## Table of effective electron mass, band gap and effective hole mass for crystals of space group R-3m that contain selenium

VASP calculations with PBE gave the effective electron mass, band gap and effective hole mass of the 10 crystals of space group R-3m that contain selenium tabulated below. Mean atomic mass is derived from composition and is not a calculated result.

```
crystal      mean atomic mass (u)  electron mass (mₑ)  band gap (eV)  hole mass (mₑ)
Na2CdSe2O6                   37.5                0.62           3.46            4.80
Sr4Se3S                      77.4                0.40           2.24            0.46
Sr2SeO                       67.6                0.46           2.00            0.53
NaYbSe2                      88.5                0.50           1.95            0.39
LuYSe2F2                     76.6                0.52           1.87            0.42
Na4Bi3SbSe8                  92.0                0.25           1.12            1.53
Mg6ZnSe7                     54.6                0.32           0.99            0.67
CaSnSe2                      79.2                0.20           0.96            0.26
CdPbSe2                     119.4                0.20           0.46            0.47
MgPb3Se4                    120.2                0.23           0.41            0.16
```

Where the effective electron mass is larger, the band gap is mostly larger as well. LuYSe2F2 and Sr4Se3S run against the tendency. LuYSe2F2 has the larger effective electron mass, 0.52 mₑ against 0.40 mₑ, yet the smaller band gap, 1.87 eV against 2.24 eV. With PBE, calculated band gaps are usually smaller than those measured.